Overview of crystals that contain caesium with calculated Poisson's ratio, volume per atom, elastic constant C44 and elastic constant C33

We calculate the Poisson's ratio, volume per atom, elastic constant C44 and elastic constant C33 of 9 crystals that contain caesium with SevenNet-l3i5, using SevenNet, and collect the values in the table below.

| crystal | Poisson's ratio | volume per atom (Å³) | C44 (GPa) | C33 (GPa) |
|---|---|---|---|---|
| Cs2TiI3Br3 (R3m) | 0.32 | 42.030 | 3.0 | 13.85 |
| CsPbBrCl2 (P4/mmm) | 0.31 | 39.614 | 4.1 | 43.55 |
| CsRbBr2 (P4/mmm) | 0.31 | 39.788 | 3.3 | 29.83 |
| Cs2CdF4 (I4/mmm) | 0.31 | 22.264 | 10.1 | 52.99 |
| CsNbO3 (P4mm) | 0.30 | 18.948 | 22.3 | 60.78 |
| CsLaSb2O7 (P4/mmm) | 0.27 | 16.385 | 21.1 | 88.14 |
| Cs2AgPBr6 (P4/mmm) | 0.27 | 33.091 | 8.3 | 28.10 |
| Cs2TaNbO6 (P4/mmm) | 0.24 | 14.373 | 97.8 | 334.95 |
| CsAlSiO4 (P6_3) | 0.23 | 16.605 | 43.3 | 182.20 |

The highest Poisson's ratio belongs to Cs2TiI3Br3 (0.32), the lowest to CsAlSiO4 (0.23). Crystals with a higher elastic constant C44 mostly have a lower Poisson's ratio. Counter to this tendency, the Poisson's ratio of CsNbO3 (0.30) is higher than that of Cs2AgPBr6 (0.27), even though the elastic constant C44 of CsNbO3 is higher (22.3 GPa vs 8.3 GPa). Among the 4 crystals that contain oxygen, the mean Poisson's ratio is 0.26, against 0.30 for all other entries. Some of the crystals here exist only on paper, and calculations like these do not tell which of them can be made.